In this example we look at 10 crystals of two elements. For each of them the table gives the net spin moment per atom, Poisson's ratio and Young's modulus, all calculated with r2SCAN+rVV10 using VASP.

```
crystal   structure  net moment per atom (μB)  Poisson's ratio  Young's modulus (GPa)
EuTe      rock salt                     3.499            0.237                   61.4
FeCo      CsCl type                     2.400            0.260                  290.7
Fe4N          Pm-3m                     2.175            0.446                   67.2
MnRh      CsCl type                     2.087            0.293                  238.7
MnPt3    Cu3Au type                     1.156            0.314                  266.1
CoCl2     CdI2 type                     1.000            0.289                   37.6
VTe2           Pa-3                     1.000            0.210                  108.1
NiO       rock salt                     1.000            0.304                  263.6
CoCl2          R-3m                     1.000            0.294                   37.1
GaNi3    Cu3Au type                     0.232            0.307                  239.2
```

Of all the crystals listed, EuTe has the largest net spin moment per atom (3.499 μB) and GaNi3 the smallest (0.232 μB). Knowing the net spin moment per atom of a crystal in this table does not tell us much about its Poisson's ratio, since the two show no clear relation here.